Here we look at 9 crystals that contain strontium. Their minimum direct gaps were calculated with PBEsol, using CP2K, and are collected in the table. The atomic positions and cell shapes come from an earlier relaxation with PBE. The mean atomic mass is not a result of the calculations. It follows directly from the chemical formula.

| crystal | structure | mean atomic mass (u) | minimum direct gap (eV) |
|---|---|---|---|
| BaSrHf2O6 | P4/mmm | 67.8 | 3.93 |
| SrCaZr2O6 | Amm2 | 40.6 | 3.86 |
| SrMoO4 | I4_1/a | 41.3 | 3.72 |
| SrZr2PbO6 | Amm2 | 57.3 | 3.65 |
| BaSrZrHfO6 | I-4 | 59.1 | 3.65 |
| SrI2 | Pnma | 113.8 | 3.57 |
| SrZr2PbO6 | P4/mmm | 57.3 | 3.10 |
| Sr2TiSnO6 | Pmm2 | 43.8 | 2.91 |
| Sr3Ti2PbO9 | P4/mmm | 47.3 | 1.39 |

Looking down the minimum direct gap column, the largest value belongs to BaSrHf2O6 (3.93 eV) and the smallest to Sr3Ti2PbO9 (1.39 eV). Comparing the minimum direct gap and the mean atomic mass column, we find no clear trend between them. If we separate the 3 crystals that contain lead from the rest, the mean minimum direct gap is 2.71 eV for the first group and 3.61 eV for the second.